# Maximum zone-centre phonon frequency without LO shift, density, minimum optical phonon frequency and volume per atom of crystals of space group Cm

This table gives 17 crystals of space group Cm and their maximum zone-centre phonon frequency without LO shift, density, minimum optical phonon frequency and volume per atom. All values come from PBEsol calculations run in the unnamed plane-wave code.

```
crystal       max. phonon at Γ, no LO shift (cm⁻¹)  density (g/cm³)  min. optical phonon at Γ (cm⁻¹)  volume per atom (Å³)
ZnCd3HgTe5                                  174.24            6.272                               23                32.864
GaIn3Sb4                                    202.68            5.659                               32                33.054
Bi2Sb2Te5S                                  211.52            7.049                               27                31.367
InCdAgSe3                                   216.63            5.732                               28                27.616
Ga3Sn                                       225.73            6.265                               49                21.726
Ge6Te2Se3S                                  236.85            5.776                               41                23.000
Na3Y3Se5S                                   240.91            4.316                               81                24.448
TaWMo3                                      248.88           13.716                              140                15.802
GaIn4Sb2P3                                  329.78            5.220                               28                27.531
CaMg2ZnCd2S6                                364.21            3.318                               42                23.826
Ga4SbP3                                     371.11            4.657                               52                21.998
AlGa3As2P2                                  426.87            4.341                               64                21.416
TaNbP2                                      429.89            8.989                              135                15.509
Sc2AlIn2N5                                  629.14            6.187                              120                11.180
In4BSb2P3                                   633.43            5.366                             −117                24.960
Ga3SbN4                                     698.69            6.318                               77                12.713
Ga3BP3N                                     775.64            4.335                               79                15.654
```

Crystals with a larger volume per atom mostly have a lower minimum optical phonon frequency. GaIn3Sb4 goes against this tendency when set beside In4BSb2P3. Its volume per atom is larger (33.054 Å³ against 24.960 Å³). Its minimum optical phonon frequency is higher (32 cm⁻¹ against −117 cm⁻¹). The smallest volume per atom is found for Sc2AlIn2N5, with 11.180 Å³. The largest is found for GaIn3Sb4, with 33.054 Å³.

An imaginary phonon frequency appears in the table as a negative value. Where one occurs, the structure is not stable in its present form.